## Calculated Debye temperature and longitudinal speed of sound of crystals that contain tellurium

The following table gathers 20 crystals that contain tellurium, together with their Debye temperature and longitudinal speed of sound as calculated at the PET-OMat-S level in UPET. The mean atomic mass is included for comparison. It follows from the formula rather than from any calculation.

| crystal | structure | mean atomic mass (u) | elastic Debye temperature (K) | longitudinal speed of sound (km/s) |
|---|---|---|---|---|
| CrMoTe2C2 | P2/m | 71.19 | 371.6 | 5.4 |
| Ru4Te5Se3 | R3 | 106.60 | 354.8 | 5.1 |
| Hf5TiTe6 | P-62m | 142.16 | 290.5 | 4.3 |
| BeCu2GeTeSe3 | P1 | 71.66 | 277.5 | 4.3 |
| MgMnTeSe | Cm | 71.45 | 279.0 | 4.3 |
| Mg7ZnTe2Se6 | Amm2 | 60.28 | 232.8 | 4.2 |
| Zn8Te3Se4S | P3m1 | 78.36 | 241.2 | 4.0 |
| GeSnTeSe | P4/mmm | 99.48 | 223.1 | 3.6 |
| Zn2Cd3Te2Se2S | Cm | 91.32 | 201.2 | 3.6 |
| ZnTe | wurtzite | 96.49 | 210.9 | 3.6 |
| ScGeBiTe4 | Cmme | 119.57 | 199.8 | 3.5 |
| Mg4Hg2Te4SeS | C2 | 93.32 | 175.9 | 3.4 |
| NaZn2AlTe4 | I-42m | 86.39 | 174.7 | 3.4 |
| Mg2HgTe2Se | I-4m2 | 97.23 | 176.1 | 3.3 |
| Cu2HgGeTe4 | I-42m | 113.84 | 183.1 | 3.3 |
| Cd6Te3Se2S | P31m | 103.94 | 167.8 | 3.3 |
| ZnCdTe2 | R3m | 108.25 | 179.0 | 3.3 |
| SnPbTe2 | P4/mmm | 145.28 | 168.9 | 3.0 |
| Zn2Hg6Te6SeS | R3m | 138.18 | 147.9 | 2.8 |
| LuTlTe2 | R-3m | 158.64 | 157.7 | 2.7 |

On the whole, the Debye temperature rises along with the longitudinal speed of sound: where the longitudinal speed of sound is higher, the Debye temperature is usually higher too. Contrary to this tendency, Mg4Hg2Te4SeS has a higher longitudinal speed of sound than Cu2HgGeTe4 (3.4 km/s against 3.3 km/s), while its Debye temperature is lower (175.9 K against 183.1 K). Another counterexample is found in NaZn2AlTe4 and ZnCdTe2, since NaZn2AlTe4 has the higher longitudinal speed of sound of the two (3.4 km/s, compared with 3.3 km/s for ZnCdTe2) and yet its Debye temperature, 174.7 K, is lower than the 179.0 K of ZnCdTe2. If we split the table into the 4 crystals that contain mercury and the remaining ones, the mean longitudinal speed of sound is 3.2 km/s for the first group and 3.9 km/s for the second. The longitudinal speed of sound is highest for CrMoTe2C2, at 5.4 km/s, and lowest for LuTlTe2, at 2.7 km/s.